The band gaps of crystals that contain scandium from calculation

The table lists the band gaps of 11 crystals that contain scandium, calculated with PBEsol in SIESTA 5.4.2. Before these calculations, the geometries were relaxed with LDA. The column of mean atomic mass is fixed by the composition and does not depend on the calculations.

| crystal | structure | band gap (eV) | mean atomic mass (u) |
|---|---|---|---|
| LaYSc2O6 | P-3m1 | 3.25 | 41.37 |
| Sc2GaP3 | P-6m2 | 0.00 | 42.09 |
| ScIn5N6 | P31m | 0.86 | 58.59 |
| Sc2ZrHfIn2Co4 | Amm2 | 0.00 | 82.50 |
| La2ScAlO6 | P4/mmm | 2.85 | 44.58 |
| Lu2ScGaO6 | P-6m2 | 2.86 | 56.06 |
| ScNbO4 | P-4m2 | 1.77 | 33.64 |
| Sc2GaPO7 | Cm | 4.59 | 27.51 |
| Sc3PO7 | R3m | 4.71 | 25.26 |
| Sc3AuN | Pm-3m | 0.00 | 69.17 |
| ScZrInCo2 | Cmmm | 0.00 | 73.77 |

The mean atomic mass broadly decreases as the band gap increases across the table. ScIn5N6 is an exception: its band gap is larger than that of Sc2GaP3 (0.86 eV against 0.00 eV), yet its mean atomic mass is higher (58.59 u against 42.09 u). The same irregularity appears for Lu2ScGaO6 relative to ScNbO4: a larger band gap of 2.86 eV, compared with 1.77 eV, goes with a higher mean atomic mass of 56.06 u, compared with 33.64 u. Averaged over the 6 crystals that contain oxygen, the band gap is 3.34 eV, against 0.17 eV for the rest.